### Calculated defect formation energy and outward shift of the neighbours of tungsten vacancies

Here are 13 tungsten vacancies with their defect formation energy and outward shift of the neighbours. Every value was computed with PBE+D3(BJ), and the runs were done in VASP.

```json
[
  {"crystal": "WMoS4", "crystal structure": "P-6m2", "defect": "W vacancy, +2% biaxial strain in the (0001) plane, cell of 23 atoms", "defect formation energy (eV)": 6.33, "mean outward shift of neighbours (Å)": 0.025},
  {"crystal": "WS2", "crystal structure": "P6_3/mmc", "defect": "W vacancy, +2.4% biaxial strain in the (0001) plane, cell of 23 atoms", "defect formation energy (eV)": 6.31, "mean outward shift of neighbours (Å)": 0.030},
  {"crystal": "W2Mo2Se3S5", "crystal structure": "P3m1", "defect": "W vacancy (site 1 of 2), cell of 35 atoms", "defect formation energy (eV)": 6.21, "mean outward shift of neighbours (Å)": 0.045},
  {"crystal": "TaWSe2S2", "crystal structure": "P-6m2", "defect": "W vacancy, cell of 23 atoms", "defect formation energy (eV)": 6.02, "mean outward shift of neighbours (Å)": 0.056},
  {"crystal": "NbWS4", "crystal structure": "Pmmn", "defect": "W vacancy, cell of 23 atoms", "defect formation energy (eV)": 5.43, "mean outward shift of neighbours (Å)": 0.068},
  {"crystal": "ZrWSeS3", "crystal structure": "P3m1", "defect": "W vacancy, cell of 23 atoms", "defect formation energy (eV)": 4.96, "mean outward shift of neighbours (Å)": 0.046},
  {"crystal": "W3MoSe8", "crystal structure": "Pmm2", "defect": "W vacancy (site 3 of 3), cell of 23 atoms", "defect formation energy (eV)": 4.89, "mean outward shift of neighbours (Å)": -0.037},
  {"crystal": "W4TeSe7", "crystal structure": "Cm", "defect": "W vacancy (site 1 of 4), cell of 23 atoms", "defect formation energy (eV)": 4.52, "mean outward shift of neighbours (Å)": -0.013},
  {"crystal": "TaWSe4", "crystal structure": "P-6m2", "defect": "W vacancy, cell of 23 atoms", "defect formation energy (eV)": 4.52, "mean outward shift of neighbours (Å)": -0.013},
  {"crystal": "TaW2MoSe8", "crystal structure": "Pmm2", "defect": "W vacancy (site 1 of 2), cell of 23 atoms", "defect formation energy (eV)": 3.54, "mean outward shift of neighbours (Å)": 0.021},
  {"crystal": "WMoTe2S2", "crystal structure": "P3m1", "defect": "W vacancy, cell of 23 atoms", "defect formation energy (eV)": 3.45, "mean outward shift of neighbours (Å)": -0.029},
  {"crystal": "W2TeS3", "crystal structure": "P3m1", "defect": "W vacancy (next to 3 S and 3 Te), cell of 23 atoms", "defect formation energy (eV)": 3.31, "mean outward shift of neighbours (Å)": -0.047},
  {"crystal": "WMoP2Cl2", "crystal structure": "P3m1", "defect": "W vacancy, cell of 23 atoms", "defect formation energy (eV)": 2.12, "mean outward shift of neighbours (Å)": -0.107}
]
```

The defect formation energy spans from 2.12 eV for the W vacancy in WMoP2Cl2 up to 6.33 eV for the W vacancy in WMoS4. Crystals with a higher defect formation energy mostly have a larger outward shift of the neighbours as well, though the trend is not strict. Not every crystal fits, though. The W vacancy in WMoS4 has a defect formation energy of 6.33 eV against 5.43 eV for the W vacancy in NbWS4, but its outward shift of the neighbours, at 0.025 Å, is smaller than the 0.068 Å of the W vacancy in NbWS4. A nearly equal defect formation energy, 4.96 eV for the W vacancy in ZrWSeS3 and 4.89 eV for the W vacancy in W3MoSe8, does not mean a similar outward shift of the neighbours: here it is 0.046 Å against −0.037 Å. The 8 crystals that contain sulfur have a mean defect formation energy of 5.25 eV, compared with 3.92 eV for the rest. The energies below are for neutral defects, taking the pure elements as the source and sink of atoms.